The table below lists the minimum direct gap and birefringence of 10 crystals that contain oxygen, all calculated with AM05 in VASP 6.6.1. For the structures themselves we relied on a previous relaxation with r2SCAN.

| crystal | structure | minimum direct gap (eV) | birefringence, extraordinary less ordinary index |
|---|---|---|---|
| SrCaTi2O6 | I-42m | 2.145 | 0.01 |
| Ba2CuO2F | R-3m | 2.318 | -0.12 |
| RbKNb2O6 | R3m | 2.451 | -0.14 |
| KLiNb2O6 | R3m | 2.567 | -0.15 |
| CsKNb2O6 | R3m | 2.827 | -0.18 |
| Ba2SnO4 | I4/mmm | 3.156 | 0.03 |
| La2YAl3O9 | P-3m1 | 3.441 | 0.00 |
| Hf2SiSnO8 | I-4m2 | 3.567 | 0.11 |
| La2CdSiO6 | R-3 | 4.088 | -0.07 |
| ZrO2 | P4_2/nmc | 4.101 | -0.15 |

Between the birefringence and the minimum direct gap there is no clear relation in this table. The birefringence spans from -0.18 for CsKNb2O6 up to 0.11 for Hf2SiSnO8.